The table collects calculated change in volume per atom, distance to the site's neighbours and density of states near the Fermi level for 19 point defects in crystals that contain copper. The method was r2SCAN, and the unnamed program.

```
crystal,crystal structure,defect,change in volume (%),mean distance to neighbours (Å),DOS within 0.4 eV of the Fermi level (states/eV per atom)
Al2Cu,I4/mcm,3.12% Li,0.02,2.9168,0.31
Al4CuPt3,R3,12.5% Sn,3.86,2.7059,0.25
Mg6CuSb,Amm2,4.17% In,0.05,3.1263,0.31
Cu5AgSn2,Pmm2,"Li-doped, cell of 32 atoms",-0.84,2.8264,0.25
SrCu4As2,R-3m,"S-doped, cell of 28 atoms",-0.61,2.4189,0.21
BeCu2GeSe4,I-42m,"As-doped, cell of 32 atoms",-0.16,2.3215,0.23
Cu2Sb,P4/nmm,25% Pb,1.32,2.8109,0.30
Al4Cu15,P4/mmm,3.33% Li,0.27,2.5927,0.29
Co2CuS4,spinel,"Ga-doped, cell of 28 atoms",1.68,2.2868,0.28
Al3Cu2,P-3m1,"Ni-doped, cell of 30 atoms",-0.57,2.5711,0.23
CuAu,P4/mmm,"Cd-doped, cell of 32 atoms",0.41,2.7764,0.27
NiCu2SnSe4,I-4,"Al-doped, cell of 32 atoms",-1.64,2.4163,0.65
SrCu2O3,Cmmm,"Au-doped, cell of 36 atoms",1.52,2.0340,0.29
MgAl2Cu,Cmcm,"Cd-doped, cell of 48 atoms",0.25,2.9935,0.25
NiCuPd4Sn2,Pmmm,6.25% Pt,0.07,2.7783,0.38
Cu,fcc,"V-doped, cell of 27 atoms",1.45,2.5594,0.36
TiAlCu2,Heusler,"Sn-doped, cell of 32 atoms",1.55,2.6936,0.44
Al5Ni2Cu3,Cm,16.7% Co,-0.11,2.5574,0.31
Cu3Pt,Cu3Au type,"Pd-doped, cell of 32 atoms",-0.11,2.6027,0.46
```

No crystal in the table exceeds Mg6CuSb with 4.17% In in distance to the site's neighbours, which reaches 3.1263 Å there, and none falls below Au-doped SrCu2O3, at 2.0340 Å. The distance to the site's neighbours and the density of states near the Fermi level of these crystals do not appear to be related in any clear way. With a distance to the site's neighbours of 2.4189 Å, S-doped SrCu4As2 is very close to Al-doped NiCu2SnSe4, at 2.4163 Å. The density of states near the Fermi level is another matter: 0.21 states/eV per atom for S-doped SrCu4As2, 0.65 states/eV per atom for Al-doped NiCu2SnSe4.